For 10 crystals of four elements we list here the mean nearest-neighbour distance, effective hole mass and Young's modulus, which were obtained from calculations with PBEsol, carried out in the unnamed plane-wave code.

| crystal | mean nearest-neighbour distance (Å) | hole mass (mₑ) | Young's modulus (GPa) |
|---|---|---|---|
| Mg4ZnCd3Te8 (R3m) | 2.7423 | 0.26 | 36 |
| Mg2ZnCd2Te5 (R3m) | 2.7421 | 0.25 | 38 |
| Mg2GaAgSe4 (I-42m) | 2.4786 | 0.41 | 44 |
| Mg4Zn2Te3S3 (Cm) | 2.4641 | 0.39 | 45 |
| Ba8As4H2O (I4/mmm) | 2.7996 | 0.31 | 52 |
| InAg2BS4 (I-4) | 2.1461 | 0.71 | 55 |
| TaCu3SeS3 (R3m) | 2.3244 | 0.68 | 68 |
| Al3Ga2AsP4 (R3m) | 2.3717 | 0.30 | 118 |
| LuScV2O8 (I-4m2) | 1.7840 | 5.25 | 143 |
| MgZnSi2O6 (R3) | 1.8169 | 2.19 | 259 |

The Young's moduli range from 36 GPa for Mg4ZnCd3Te8 up to 259 GPa for MgZnSi2O6. A tendency can be seen between the two properties, in that a higher Young's modulus usually comes with a smaller mean nearest-neighbour distance. Compare Ba8As4H2O and Mg2ZnCd2Te5. Although the Young's modulus of Ba8As4H2O is higher (52 GPa against 38 GPa), its mean nearest-neighbour distance (2.7996 Å) is larger than the 2.7421 Å of Mg2ZnCd2Te5. Grouping the crystals shows a mean Young's modulus of 151 GPa for the 3 that contain oxygen, set against 58 GPa for all the others.